Table of band gaps for crystals of space group P3m1

The following entries cover 12 crystals of space group P3m1. Their band gaps are calculated values, obtained with HSE06 in VASP 6.6.1. The calculations start from structures relaxed beforehand with PBE. The column of mean atomic mass is fixed by the formula of each crystal and is not a computed result.

| crystal | band gap (eV) | mean atomic mass (u) |
|---|---|---|
| TiAlCu | 0.0 | 46 |
| AlBSbAs | 1.2 | 59 |
| TiWCN | 0.0 | 64 |
| EuSnN2 | 0.0 | 75 |
| Ga2InN3 | 1.4 | 49 |
| CdPbSeS | 1.7 | 108 |
| InAu2Sb3 | 0.0 | 146 |
| ZnSn2SeS2 | 1.9 | 74 |
| ZrSnC2 | 1.7 | 58 |
| Ga2InB3N6 | 1.5 | 31 |
| LaLuO3 | 5.8 | 72 |
| Y3Sc2AlN6 | 1.1 | 39 |

Within this set, knowing the mean atomic mass of a crystal says little about its band gap.